# Table of maximum shift of a host atom and outward shift of the neighbours: point defects in crystals that contain antimony

The table below lists the maximum shift of a host atom and outward shift of the neighbours of 8 point defects in crystals that contain antimony, as calculated with PBE+D3 in CP2K.

```
crystal   crystal structure                                                                              defect  max. shift of a host atom (Å)  mean outward shift of neighbours (Å)
Sb2TeSe2                R3m  Se vacancy (3-fold site), +3% biaxial strain in the (0001) plane, cell of 34 atoms                            0.1                                 -0.07
GaSb            zinc blende                                                        Sb vacancy, cell of 31 atoms                            0.7                                 -0.70
BiSbTe3                   –                                                 Bi vacancy, sheet, cell of 19 atoms                            2.4                                  0.23
InSb3Te6                  –                                   Te vacancy (site 1 of 6), sheet, cell of 19 atoms                            0.2                                  0.12
B2SbAs                P-4m2                                                         B vacancy, cell of 31 atoms                            0.2                                 -0.07
Ag3SbS3                 R3c                                                        Sb vacancy, cell of 27 atoms                            0.2                                 -0.15
Bi3SbTe6                  –                            Bi-on-Te antisite (site 2 of 6), sheet, cell of 20 atoms                            0.1                                 -0.05
Sb2Te2S                  P1                                    Te-on-S antisite (site 1 of 3), cell of 30 atoms                            0.2                                  0.08
```

Knowing the outward shift of the neighbours of a crystal in this table tells us little about its maximum shift of a host atom. The 5 crystals that contain tellurium have a mean outward shift of the neighbours of 0.06 Å, the others one of -0.31 Å.